Below are 11 films that contain calcium. For each, the band gap and electron affinity are given. The values come from HSE06@PBE calculations in GPAW. The atomic positions and cells were relaxed with r2SCAN before this step.

| crystal | crystal structure | film | band gap (eV) | electron affinity (eV) |
|---|---|---|---|---|
| CaF2(111) | fluorite | 18.8 Å | 8.796 | 1.1 |
| CaZnF4(001) | I4_1/a | 11.0 Å | 7.493 | 2.8 |
| CaMoO4(001) | I4_1/a | 11.3 Å | 5.194 | 3.4 |
| CaH2(010) | Pnma | 5.3 Å | 4.278 | 0.9 |
| SrCaOsH6(110) | F-43m | 5.2 Å | 3.154 | 1.5 |
| Ca2PbO4(010) | Pbam | 4.9 Å | 3.141 | 2.9 |
| CaC2(110) | I4/mmm | 10.8 Å | 2.810 | 3.0 |
| SrCaZn4P4(010) | C2/m | 4.0 Å | 2.336 | 2.4 |
| CaZn2P2(10-11) | P-3m1 | 6.1 Å | 1.756 | 3.6 |
| CaLiN(010) | Pnma | 7.3 Å | 1.659 | 2.1 |
| Ca2Si(111) | antifluorite | 8.3 Å | 1.366 | 1.7 |

The band gap ranges from 1.366 eV for Ca2Si(111) to 8.796 eV for CaF2(111). Sorting by electron affinity gives no clear order in the band gap.